This memo covers 10 films that contain zirconium. Their mean nearest-neighbour distance and surface energy come from PET-MAD-S 1.6+D3(BJ) calculations run in UPET and are given in the table that follows.

```
crystal            crystal structure    film  mean nearest-neighbour distance (Å)  surface energy (J/m²)
ZrGeTe4(110)                  Cmc2_1   3.9 Å                               2.6942                   0.51
Zr2AuIrSn2(11-20)                R3m   9.0 Å                               2.6797                   1.98
ZrHfSe4(010)                  P2_1/m   5.9 Å                               2.6219                   1.17
ZrTiPt2Si2(100)               Pmn2_1   5.8 Å                               2.4769                   2.75
ZrS2(001)                     P2_1/c   6.2 Å                               2.4259                   0.79
Sr2ZrTiO6(100)                  I4/m   8.4 Å                               2.0437                   1.47
ZrHfO4(001)                     P2_1  15.7 Å                               2.0358                   3.07
ZrO2(100)                     Pca2_1  10.6 Å                               2.0294                   1.72
Li2ZrF6(10-10)                 P-31m   8.6 Å                               1.9296                   0.50
ZrTiO4(100)                    I-4m2   5.9 Å                               1.8921                   1.08
```

In this table, surface energy and mean nearest-neighbour distance show no clear relation to each other.